# Table of net spin moment per atom, work function, density of states near the Fermi level and surface energy for films with (110) faces

The table contains 7 films with (110) faces. For each crystal it shows the net spin moment per atom, work function, density of states near the Fermi level and surface energy, calculated with PBEsol in the unnamed code.

| crystal | crystal structure | film | net moment per atom (μB) | work function (eV) | DOS within 0.2 eV of the Fermi level (states/eV per atom) | surface energy (J/m²) |
|---|---|---|---|---|---|---|
| VO2(110) | P4_2/mnm | 9.6 Å | 0.332 | 5.324 | 0.4 | 0.57 |
| Fe5Co2Ni3(110) | P2/m | 6.4 Å | 1.903 | 4.571 | 1.0 | 2.86 |
| FeRu2Pb(110) | Heusler | 6.6 Å | 0.860 | 4.420 | 1.2 | 1.64 |
| Al5Fe3(110) | P4/mmm | 6.2 Å | 0.427 | 4.674 | 0.9 | 2.12 |
| NbVO4(110) | I4_1md | 9.4 Å | 0.333 | 5.275 | 0.4 | 1.02 |
| Fe4CoPt5(110) | P4/mmm | 7.6 Å | 1.580 | 5.103 | 1.1 | 2.57 |
| FeNi(110) | P4/mmm | 14.0 Å | 1.624 | 4.728 | 0.8 | 2.81 |

Of all crystals in the table, Fe5Co2Ni3(110) has the highest surface energy and VO2(110) the lowest. The table shows a tendency for the net spin moment per atom to increase with the surface energy. Some crystals do not fit this tendency. The tendency does not hold for Al5Fe3(110) and FeRu2Pb(110). For Al5Fe3(110), the surface energy is 2.12 J/m² and the net spin moment per atom is 0.427 μB. For FeRu2Pb(110), they are 1.64 J/m² and 0.860 μB. So Al5Fe3(110) has the higher surface energy but the smaller net spin moment per atom.